## Crystals that contain selenium: Poisson's ratio and elastic constant C12

Here are 12 crystals that contain selenium. For each one the table gives the Poisson's ratio and elastic constant C12. These are calculated values, from MACE-MPA-0+D3(BJ) runs in MACE 0.3.16.

```
crystal      structure  Poisson's ratio  C12 (GPa)
ZrSn3Se8         P-3m1            0.224         28
SiSeS             P3m1            0.303         57
WSe2               R3m            0.230         33
GaIn3Se3S         P3m1            0.272         28
NaTlSe2           R-3m            0.317         37
ScSb3Te4Se2        R3m            0.274         20
Al4Se3S           P3m1            0.258         35
GaIn3Se4          P3m1            0.283         27
TiPbSeO2        P4/mmm            0.284        118
Ga2TeSe          P-3m1            0.250         21
K8SeO3           Pm-3m            0.374         13
GaInCdSe4          I-4            0.290         30
```

The Poisson's ratio ranges from 0.224 for ZrSn3Se8 to 0.374 for K8SeO3. Do not look for a pattern between elastic constant C12 and Poisson's ratio here. The table shows none. Calculations like these do not tell us whether every crystal here can be made. Some exist only on paper.